Calculated mean nearest-neighbour distance and density for crystals that contain silicon

This table covers 15 crystals that contain silicon. Its columns hold the mean nearest-neighbour distance and density, which we obtain from MACE-MPA-0 calculations in MACE 0.3.16. The mean atomic mass does not come from the calculations. It follows from the formula.

| crystal | mean nearest-neighbour distance (Å) | mean atomic mass (u) | density (g/cm³) |
|---|---|---|---|
| Si7C (P-4m2) | 2.216 | 26 | 2.48 |
| La2FeRuSi2 (P-4m2) | 2.621 | 82 | 6.52 |
| Si14GeC (Pm) | 2.266 | 30 | 2.57 |
| SiGeC (P3m1) | 2.017 | 38 | 4.40 |
| SiSn (I-4m2) | 2.794 | 73 | 5.62 |
| Zr2HfSiO8 (Pm) | 1.971 | 43 | 6.07 |
| Ti4PtSi3 (Pm) | 2.498 | 59 | 6.33 |
| HfTi3Si8 (Imm2) | 2.507 | 46 | 5.11 |
| NiPtSiGe (Pmn2_1) | 2.400 | 89 | 10.06 |
| SiO2 (Pccn) | 1.622 | 20 | 2.38 |
| In2CdSiO6 (P-6m2) | 1.958 | 47 | 5.80 |
| Si2Sn (C2/m) | 2.450 | 58 | 3.89 |
| Si5Ge (P3m1) | 2.371 | 36 | 2.83 |
| Ti2NiPdSi2 (Pmc2_1) | 2.435 | 53 | 6.23 |
| PdSi (P4/nmm) | 2.458 | 67 | 7.92 |

NiPtSiGe has the highest density in the table, 10.06 g/cm³, and SiO2 has the lowest density, 2.38 g/cm³. Where the density is higher, the mean atomic mass tends to be higher too. Compare Zr2HfSiO8 and Si2Sn. The density of Zr2HfSiO8 is higher, 6.07 g/cm³ against 3.89 g/cm³, but its mean atomic mass is lower: 43 u against 58 u. Si2Sn has heavier atoms, yet it is the less dense of the two. The reason is that its atoms take up more room, 24.9 Å³ against 11.8 Å³ for Zr2HfSiO8. Density is the mean atomic mass divided by the volume per atom, so the extra volume outweighs the extra mass. Splitting the table, we find a mean density of 3.15 g/cm³ among the 3 crystals that contain carbon and 5.73 g/cm³ among the remaining ones.